The table below lists the electron affinity and minimum direct gap of 7 sheets that contain selenium, which we calculate with r2SCAN+rVV10 in VASP 6.6.1. A relaxation with rVV10 provides the crystal structures for these calculations.

```
crystal              form  electron affinity (eV)  minimum direct gap (eV)
HfIn2Se3     single layer                    3.69                     0.79
GeSe             4 layers                    3.73                     1.22
WSe2             2 layers                    3.79                     1.56
GaAsP2Se6    single layer                    4.30                     1.32
PbAs2Te2Se2      2 layers                    4.53                     0.61
PtGeSe2S2    single layer                    4.94                     1.55
GeSnSb4Se8       2 layers                    4.94                     0.39
```

- Of all crystals in the table, WSe2 has the largest minimum direct gap (1.56 eV) and GeSnSb4Se8 the smallest (0.39 eV).
- In this table, minimum direct gap and electron affinity show no clear relation.
- A nearly equal minimum direct gap (1.56 eV for WSe2, 1.55 eV for PtGeSe2S2) does not bring a similar electron affinity here, since the values are 3.79 eV and 4.94 eV.